For 9 point defects in crystals that contain zirconium, the distance to the site's neighbours and change in volume per atom are given in the following table. The values were obtained from calculations with PET-OMAD-S in UPET.

```json
[
  {"crystal": "Zr3HfCN3", "crystal structure": "I4mm", "defect": "8.33% O", "mean distance to neighbours (Å)": 2.3514, "change in volume (%)": 0.09},
  {"crystal": "ZrNi2", "crystal structure": "cubic Laves", "defect": "Y-doped, cell of 24 atoms", "mean distance to neighbours (Å)": 2.9226, "change in volume (%)": 1.04},
  {"crystal": "ZrAs2", "crystal structure": "Pnma", "defect": "Bi-doped, cell of 24 atoms", "mean distance to neighbours (Å)": 2.9590, "change in volume (%)": 2.30},
  {"crystal": "Zr2Hf2NbN5", "crystal structure": "R3m", "defect": "16.7% Ti", "mean distance to neighbours (Å)": 2.2136, "change in volume (%)": -1.26},
  {"crystal": "ZrTa2C3", "crystal structure": "P-3m1", "defect": "Sc-doped, cell of 24 atoms", "mean distance to neighbours (Å)": 2.2666, "change in volume (%)": 0.57},
  {"crystal": "Zr6NiTe2", "crystal structure": "P-62m", "defect": "8.33% Hf", "mean distance to neighbours (Å)": 2.5648, "change in volume (%)": -0.26},
  {"crystal": "ZrHf3N4", "crystal structure": "I4/mmm", "defect": "25% C", "mean distance to neighbours (Å)": 2.2581, "change in volume (%)": 1.88},
  {"crystal": "ZrMoN2", "crystal structure": "P-6m2", "defect": "Cl-doped, cell of 36 atoms", "mean distance to neighbours (Å)": 2.4958, "change in volume (%)": 3.93},
  {"crystal": "Zr2Ir", "crystal structure": "I4/mcm", "defect": "Nb-doped, cell of 24 atoms", "mean distance to neighbours (Å)": 3.1879, "change in volume (%)": -0.97}
]
```

The change in volume per atom ranges from -1.26 % for Zr2Hf2NbN5 with 16.7% Ti to 3.93 % for Cl-doped ZrMoN2. From these values, no clear connection between change in volume per atom and distance to the site's neighbours can be drawn.